Point defects in crystals that contain tellurium compared by maximum atomic spin moment and substitution energy

The table below lists the maximum atomic spin moment and substitution energy of 6 point defects in crystals that contain tellurium, all calculated with r2SCAN+rVV10 in VASP.

```
crystal     crystal structure                      defect  max. spin moment of an atom (μB)  substitution energy (eV)
Ge2Sb2Te5               P-3m1  Cr-doped, cell of 36 atoms                              3.61                      −0.6
SiTe2               CdI2 type  Mn-doped, cell of 27 atoms                              3.33                      −1.4
WMoTe4                     Cm  Cr-doped, cell of 36 atoms                              2.53                       0.0
GeBi2Te4                 R-3m   W-doped, cell of 28 atoms                              2.01                       2.0
MoTe2                P6_3/mmc  La-doped, cell of 24 atoms                              0.61                       0.2
WMo2Te4Se2               P3m1   P-doped, cell of 63 atoms                              0.18                       0.5
```

W-doped GeBi2Te4 tops the list for substitution energy with 2.0 eV, while Mn-doped SiTe2 comes last with −1.4 eV. By and large, the larger the maximum atomic spin moment, the lower the substitution energy. Cr-doped Ge2Sb2Te5 and Mn-doped SiTe2 go against this tendency. Cr-doped Ge2Sb2Te5 has the larger maximum atomic spin moment (3.61 μB against 3.33 μB), yet its substitution energy is higher than that of Mn-doped SiTe2: −0.6 eV compared with −1.4 eV. Each defect is neutral, and its energy assumes that atoms are exchanged with the pure elements.